**Crystals of space group P6_3mc: computed elastic constant C12, volume per atom and lattice parameter c**

Below you find the elastic constant C12, volume per atom and lattice parameter c for 14 crystals of space group P6_3mc. The numbers are calculated values. We used LDA in CP2K 2026.2.

```json
[
  {"crystal": "SnS2", "C12 (GPa)": 36.6, "volume per atom (Å³)": 21.52, "c (Å)": 11.30},
  {"crystal": "SnSe2", "C12 (GPa)": 33.5, "volume per atom (Å³)": 24.56, "c (Å)": 11.74},
  {"crystal": "CaHgSO", "C12 (GPa)": 61.9, "volume per atom (Å³)": 18.95, "c (Å)": 12.10},
  {"crystal": "RbSnAs", "C12 (GPa)": 20.3, "volume per atom (Å³)": 31.37, "c (Å)": 12.93},
  {"crystal": "ZnHgS2", "C12 (GPa)": 56.7, "volume per atom (Å³)": 21.54, "c (Å)": 13.01},
  {"crystal": "MoTeSe", "C12 (GPa)": 39.9, "volume per atom (Å³)": 22.05, "c (Å)": 13.30},
  {"crystal": "CsSnAs", "C12 (GPa)": 20.9, "volume per atom (Å³)": 33.54, "c (Å)": 13.40},
  {"crystal": "ZnHgSe2", "C12 (GPa)": 49.5, "volume per atom (Å³)": 24.83, "c (Å)": 13.59},
  {"crystal": "HgZnTe2", "C12 (GPa)": 38.9, "volume per atom (Å³)": 30.51, "c (Å)": 14.49},
  {"crystal": "GaInS2", "C12 (GPa)": 30.4, "volume per atom (Å³)": 22.80, "c (Å)": 15.64},
  {"crystal": "GaInSeS", "C12 (GPa)": 27.6, "volume per atom (Å³)": 24.44, "c (Å)": 15.92},
  {"crystal": "ZnPbTe2", "C12 (GPa)": 22.7, "volume per atom (Å³)": 32.68, "c (Å)": 16.64},
  {"crystal": "Al2TeSe", "C12 (GPa)": 22.3, "volume per atom (Å³)": 27.06, "c (Å)": 16.65},
  {"crystal": "In2TeSe", "C12 (GPa)": 19.5, "volume per atom (Å³)": 31.41, "c (Å)": 17.00}
]
```

Compare the elastic constant C12 with the volume per atom. On the whole, a higher elastic constant C12 comes with a smaller volume per atom. The tendency does not always hold. For HgZnTe2 the elastic constant C12 is 38.9 GPa, for GaInSeS it is 27.6 GPa. The volume per atom of HgZnTe2 is 30.51 Å³, which is larger than the 24.44 Å³ of GaInSeS.

Volumes from LDA are usually a little smaller than measured ones. The densities are therefore slightly too high.